**Calculated surface energy and mean nearest-neighbour distance of films with (001) faces**

Below are the surface energy and mean nearest-neighbour distance of 15 films with (001) faces. These were computed, not measured. We used PET-OMAD-S as run in UPET.

| crystal | crystal structure | film | surface energy (J/m²) | mean nearest-neighbour distance (Å) |
|---|---|---|---|---|
| LaC2(001) | I4/mmm | 6.5 Å | 0.726 | 1.7018 |
| TiB(001) | Pnma | 4.5 Å | 3.026 | 1.9541 |
| Ti2N(001) | I4_1/amd | 11.1 Å | 1.897 | 2.0351 |
| ZrTi2N3(001) | Immm | 18.4 Å | 3.206 | 2.1025 |
| Be3Cu(001) | C2/m | 12.8 Å | 2.171 | 2.1913 |
| ReP3(001) | Pnma | 12.9 Å | 2.120 | 2.2484 |
| CoNiSi2(001) | P2_1 | 13.3 Å | 1.363 | 2.2950 |
| TiSiGe(001) | C2/c | 4.4 Å | 1.681 | 2.4798 |
| WMo2Si6(001) | C222 | 19.7 Å | 1.834 | 2.5174 |
| HfP(001) | rock salt | 10.5 Å | 0.789 | 2.5233 |
| Mg2ZnSi2(001) | P2/c | 6.7 Å | 0.812 | 2.5321 |
| AlAs(001) | rock salt | 8.0 Å | 0.572 | 2.5671 |
| IrRu2(001) | C2/m | 12.5 Å | 3.275 | 2.6002 |
| SrSi(001) | Cmcm | 4.1 Å | 0.701 | 2.7306 |
| Nb(001) | bcc | 19.6 Å | 2.433 | 2.7963 |

The surface energy ranged from 0.572 J/m² for AlAs(001) to 3.275 J/m² for IrRu2(001). No clear pattern connected mean nearest-neighbour distance with surface energy among these crystals.